Poisson's ratio, formation energy, density and mean nearest-neighbour distance for a set of crystals of three elements

This table holds calculated Poisson's ratio, formation energy, density and mean nearest-neighbour distance for 8 crystals of three elements. The method is PBEsol, the program ABINIT.

| crystal | structure | Poisson's ratio | formation energy (eV/atom) | density (g/cm³) | mean nearest-neighbour distance (Å) |
|---|---|---|---|---|---|
| Li2ZnAl | F-43m | 0.1788 | -0.22 | 3.048 | 2.659 |
| KSnP | P6_3mc | 0.2293 | -0.37 | 3.617 | 2.811 |
| CsSnF3 | cubic perovskite | 0.3319 | -2.45 | 4.884 | 2.554 |
| Si3SnO8 | Pmmm | 0.2505 | -2.35 | 5.113 | 1.802 |
| AlInO3 | R-3c | 0.3205 | -2.29 | 6.343 | 1.942 |
| Li3AuO | Pm-3m | 0.2359 | -1.17 | 6.526 | 2.114 |
| BaSnO3 | cubic perovskite | 0.2341 | -2.26 | 7.154 | 2.237 |
| TiCoBi | half-Heusler | 0.3122 | -0.34 | 9.928 | 2.579 |

Crystals with a higher formation energy mostly have a lower Poisson's ratio. Against this tendency, TiCoBi has a higher formation energy than BaSnO3 (-0.34 eV/atom against -2.26 eV/atom) and yet a higher Poisson's ratio (0.3122 against 0.2341). The formation energy hardly differs between AlInO3 (-2.29 eV/atom) and BaSnO3 (-2.26 eV/atom), while the Poisson's ratio does (0.3205 against 0.2341).